**Computed formation energy, band gap and mean nearest-neighbour distance for crystals of three elements**

Calculations with TPSS in VASP 6.6.1 gave the formation energy, band gap and mean nearest-neighbour distance listed here for 17 crystals of three elements.

```json
[
  {"crystal": "MgTiO3 (R3c)", "formation energy (eV/atom)": -3.012, "band gap (eV)": 3.413, "mean nearest-neighbour distance (Å)": 1.911},
  {"crystal": "KPbF3 (cubic perovskite)", "formation energy (eV/atom)": -2.425, "band gap (eV)": 3.132, "mean nearest-neighbour distance (Å)": 2.613},
  {"crystal": "Mg2SeS (P3m1)", "formation energy (eV/atom)": -1.418, "band gap (eV)": 3.049, "mean nearest-neighbour distance (Å)": 2.495},
  {"crystal": "RbSnBr3 (cubic perovskite)", "formation energy (eV/atom)": -1.292, "band gap (eV)": 0.677, "mean nearest-neighbour distance (Å)": 3.175},
  {"crystal": "Ta2NbN3 (P-6)", "formation energy (eV/atom)": -1.199, "band gap (eV)": 0.000, "mean nearest-neighbour distance (Å)": 2.090},
  {"crystal": "BaPtSb (P-6m2)", "formation energy (eV/atom)": -0.920, "band gap (eV)": 0.000, "mean nearest-neighbour distance (Å)": 2.964},
  {"crystal": "K2PtI6 (Fm-3m)", "formation energy (eV/atom)": -0.844, "band gap (eV)": 0.570, "mean nearest-neighbour distance (Å)": 2.995},
  {"crystal": "YInN2 (R3m)", "formation energy (eV/atom)": -0.681, "band gap (eV)": 0.611, "mean nearest-neighbour distance (Å)": 2.211},
  {"crystal": "BaSrH4 (P4/mmm)", "formation energy (eV/atom)": -0.544, "band gap (eV)": 1.173, "mean nearest-neighbour distance (Å)": 2.603},
  {"crystal": "WMo2Si6 (C222)", "formation energy (eV/atom)": -0.480, "band gap (eV)": 0.000, "mean nearest-neighbour distance (Å)": 2.556},
  {"crystal": "Pt4Si3Ge5 (P-43m)", "formation energy (eV/atom)": -0.295, "band gap (eV)": 0.000, "mean nearest-neighbour distance (Å)": 2.560},
  {"crystal": "KGeSb (P6_3mc)", "formation energy (eV/atom)": -0.275, "band gap (eV)": 0.404, "mean nearest-neighbour distance (Å)": 2.965},
  {"crystal": "TiAlAg (P6_3/mmc)", "formation energy (eV/atom)": -0.159, "band gap (eV)": 0.000, "mean nearest-neighbour distance (Å)": 2.668},
  {"crystal": "LiRuN (P6_3mc)", "formation energy (eV/atom)": -0.002, "band gap (eV)": 0.288, "mean nearest-neighbour distance (Å)": 2.074},
  {"crystal": "Si6Ge7Sn (R3m)", "formation energy (eV/atom)": 0.068, "band gap (eV)": 0.000, "mean nearest-neighbour distance (Å)": 2.432},
  {"crystal": "SiGeSn2 (P-4m2)", "formation energy (eV/atom)": 0.096, "band gap (eV)": 0.000, "mean nearest-neighbour distance (Å)": 2.643},
  {"crystal": "Al6SiGe (P-6m2)", "formation energy (eV/atom)": 0.107, "band gap (eV)": 0.000, "mean nearest-neighbour distance (Å)": 2.808}
]
```

For mean nearest-neighbour distance, the extremes were RbSnBr3 at 3.175 Å and MgTiO3 at 1.911 Å. The mean nearest-neighbour distance and the formation energy did not appear to be related in any clear way here. The mean nearest-neighbour distance of KPbF3 (2.613 Å) was close to that of BaSrH4 (2.603 Å), yet their formation energy differed clearly, −2.425 eV/atom against −0.544 eV/atom.